### Density and mean nearest-neighbour distance across crystals that contain antimony

We calculated the density and mean nearest-neighbour distance for 17 crystals that contain antimony, using r2SCAN in VASP, and collected the results in the table that follows. The mean atomic mass column is different from the others, since it comes straight from the formula rather than from any calculation.

| crystal | density (g/cm³) | mean atomic mass (u) | mean nearest-neighbour distance (Å) |
|---|---|---|---|
| Ta2Fe2BiSb (P-4m2) | 12.50 | 134.1 | 2.582 |
| SnSb (Pmma) | 7.02 | 120.2 | 3.084 |
| Zr4GeSb7 (Pm) | 7.58 | 107.5 | 2.944 |
| AlIn3Sb4 (Cm) | 5.29 | 107.3 | 2.758 |
| VRh6Sb (P4/mmm) | 11.45 | 98.8 | 2.663 |
| AgSbSe2 (P3m1) | 5.33 | 96.9 | 2.616 |
| AlGa3InSb5 (R3m) | 5.27 | 96.0 | 2.674 |
| Ga6Sb5N (Cm) | 5.66 | 86.8 | 2.417 |
| InSbAsN (P3m1) | 5.98 | 81.4 | 2.348 |
| Al2In2SbAs3 (Pmm2) | 4.84 | 78.8 | 2.547 |
| MgGeSbAs (Ama2) | 4.33 | 73.4 | 2.539 |
| ScPb2SbO6 (Fm-3m) | 8.41 | 67.7 | 2.164 |
| Ga4B2Sb3N3 (Cm) | 5.79 | 59.0 | 2.007 |
| KNa2Sb (Heusler) | 2.97 | 51.7 | 3.350 |
| B5Sb2AsP2 (R3m) | 4.94 | 43.4 | 2.037 |
| NaSbO3 (Pnma) | 5.68 | 38.5 | 2.041 |
| B3SbP2 (Imm2) | 4.43 | 36.0 | 2.000 |

There is a tendency here: where the mean nearest-neighbour distance is larger, the mean atomic mass is usually higher too. An exception is KNa2Sb: its mean nearest-neighbour distance is larger than that of Ta2Fe2BiSb (3.350 Å against 2.582 Å), yet its mean atomic mass is lower (51.7 u against 134.1 u). KNa2Sb comes out with the largest mean nearest-neighbour distance in the table, 3.350 Å, while B3SbP2 has the smallest, 2.000 Å.